# Crystals of space group I4/mmm that contain oxygen: density, band gap and lattice parameter c

In the table, 8 crystals of space group I4/mmm that contain oxygen are given with their density, band gap and lattice parameter c, which were obtained from PBEsol+D3 calculations in SIESTA. Unlike the other columns, the mean atomic mass follows directly from the formula.

| crystal | density (g/cm³) | band gap (eV) | mean atomic mass (u) | c (Å) |
|---|---|---|---|---|
| Ba2GeO4 | 6.7 | 2.20 | 59 | 12.9087 |
| Na2HgO2 | 6.3 | 1.64 | 56 | 13.2671 |
| K2Li2I2O | 3.1 | 2.83 | 52 | 13.4439 |
| Na2Li2I2O | 3.7 | 3.40 | 47 | 14.0406 |
| Ca2ZnCl2O2 | 3.8 | 2.10 | 35 | 14.1356 |
| Li2Ag2I2O | 5.8 | 0.87 | 71 | 14.2558 |
| Ba4As2O | 5.4 | 0.74 | 102 | 17.0420 |
| Ba2Zn3As2O2 | 6.6 | 0.34 | 73 | 19.1672 |

When the crystals are compared by lattice parameter c, those with the larger values are mostly found to have a smaller band gap. Na2Li2I2O and Ba2GeO4 go against this. Although the lattice parameter c of Na2Li2I2O (14.0406 Å) is larger than that of Ba2GeO4 (12.9087 Å), a larger band gap is obtained for Na2Li2I2O: 3.40 eV against 2.20 eV.

The 3 crystals that contain barium have a mean lattice parameter c of 16.3726 Å, the others one of 13.8286 Å. The largest lattice parameter c in the table is found for Ba2Zn3As2O2 (19.1672 Å), the smallest for Ba2GeO4 (12.9087 Å). Ca2ZnCl2O2 and Li2Ag2I2O are almost alike in lattice parameter c (14.1356 Å, 14.2558 Å) but clearly apart in band gap (2.10 eV, 0.87 eV).

Whether every one of these crystals can actually be made is not shown by such calculations, and some are known only on paper.